Results for crystals of space group P-6 that contain nitrogen: elastic constant C12, c-axis Drude plasma energy, product of resistivity and mean free path and volume per atom

The elastic constant C12, c-axis Drude plasma energy, product of resistivity and mean free path and volume per atom reported here for 6 crystals of space group P-6 that contain nitrogen are calculated values. They were obtained with the unnamed plane-wave code, using PBEsol.

| crystal | C12 (GPa) | c-axis Drude plasma energy (eV) | resistivity × mean free path (×10⁻¹⁶ Ω m²) | volume per atom (Å³) |
|---|---|---|---|---|
| Ta2WN3 | 270.47 | 4.08 | 12.729 | 11.0 |
| Ta2VN3 | 224.01 | 2.82 | 30.962 | 10.5 |
| TaNbVN3 | 222.46 | 2.71 | 26.236 | 10.5 |
| TiTaVN3 | 220.79 | 3.85 | 21.084 | 10.2 |
| HfTaVN3 | 206.37 | 3.59 | 19.587 | 10.8 |
| ZrTaVN3 | 199.53 | 3.64 | 19.130 | 10.8 |

Where the product of resistivity and mean free path is larger, the volume per atom is mostly smaller. This trend is not followed by Ta2VN3 and TiTaVN3. For Ta2VN3, the product of resistivity and mean free path is 30.962 ×10⁻¹⁶ Ω m² and the volume per atom is 10.5 Å³, while for TiTaVN3 they are 21.084 ×10⁻¹⁶ Ω m² and 10.2 Å³. Thus the product of resistivity and mean free path of Ta2VN3 is larger, but its volume per atom is larger. The volume per atom ranges from 10.2 Å³ for TiTaVN3 to 11.0 Å³ for Ta2WN3.